Crystals that contain titanium: calculated volume per atom and density

The following table gives the volume per atom and density of 11 crystals that contain titanium, as calculated with PET-OMAD-S in UPET. Values of the mean atomic mass were taken from the chemical formula and did not come from the calculations.

| crystal | mean atomic mass (u) | volume per atom (Å³) | density (g/cm³) |
|---|---|---|---|
| TiTa6 (R-3) | 162 | 17.476 | 15.387 |
| Ti2NbW3C6 (C2/m) | 68 | 10.243 | 10.973 |
| Hf3Ti4N7 (R-3m) | 59 | 10.194 | 9.599 |
| TiVW2Se8 (Cmm2) | 92 | 20.884 | 7.277 |
| Ti2Nb2CN3 (Pmmm) | 42 | 10.134 | 6.873 |
| Ti2Si3Ge (Aem2) | 42 | 14.369 | 4.866 |
| TiAl2N3 (Pmmn) | 24 | 8.672 | 4.591 |
| TiAl4Mo (Amm2) | 42 | 15.261 | 4.565 |
| TiAl2 (Fddd) | 34 | 16.182 | 3.483 |
| TiAl2 (Pmmn) | 34 | 16.214 | 3.476 |
| TiSiO4 (F-43m) | 23 | 20.554 | 1.884 |

The highest density in the table was found for TiTa6 (15.387 g/cm³), the lowest for TiSiO4 (1.884 g/cm³). The density and the mean atomic mass tended to rise together: where the density was higher, the mean atomic mass was usually higher as well. A comparison of TiAl2N3 and TiAl2 (Fddd) gave a contrary result: TiAl2N3 had a higher density (4.591 g/cm³, against 3.483 g/cm³ for TiAl2 (Fddd)), but its mean atomic mass was lower (24 u, against 34 u). TiAl2 (Fddd) was less dense than TiAl2N3 even though its atoms were heavier. The explanation was the volume per atom, which was 16.182 Å³ for TiAl2 (Fddd) compared with 8.672 Å³ for TiAl2N3.